# The mean nearest-neighbour distance and maximum atomic spin moment of single layers

Using the unnamed code and r2SCAN, we obtained the mean nearest-neighbour distance and maximum atomic spin moment of 13 single layers, listed in the table that follows.

<table>
<tr><th>crystal</th><th>mean nearest-neighbour distance (Å)</th><th>max. spin moment of an atom (μB)</th></tr>
<tr><td>CoPd5Cl2</td><td>2.6092</td><td>2.451</td></tr>
<tr><td>NiCl2</td><td>2.3970</td><td>1.596</td></tr>
<tr><td>CoPd5I2</td><td>2.7052</td><td>2.468</td></tr>
<tr><td>Cr4Br3ClO4</td><td>2.1301</td><td>2.452</td></tr>
<tr><td>MnPS3</td><td>2.1502</td><td>4.402</td></tr>
<tr><td>CrSe2</td><td>2.4942</td><td>2.649</td></tr>
<tr><td>V2ReMoSeS7</td><td>2.3615</td><td>0.678</td></tr>
<tr><td>CoPd5Br2</td><td>2.6837</td><td>2.456</td></tr>
<tr><td>ReW2MoSeS7</td><td>2.4084</td><td>0.498</td></tr>
<tr><td>MgTiP2S6</td><td>2.1540</td><td>1.359</td></tr>
<tr><td>VWTe4</td><td>2.7153</td><td>1.269</td></tr>
<tr><td>MnSb2F12</td><td>1.9101</td><td>4.256</td></tr>
<tr><td>VWSe4</td><td>2.5065</td><td>0.889</td></tr>
</table>

The maximum atomic spin moment is largest for MnPS3 (4.402 μB) and smallest for ReW2MoSeS7 (0.498 μB). We find no clear relation between the maximum atomic spin moment and the mean nearest-neighbour distance in this table. With a nearly equal maximum atomic spin moment (2.468 μB versus 2.452 μB), CoPd5I2 and Cr4Br3ClO4 still have a markedly different mean nearest-neighbour distance, 2.7052 Å versus 2.1301 Å.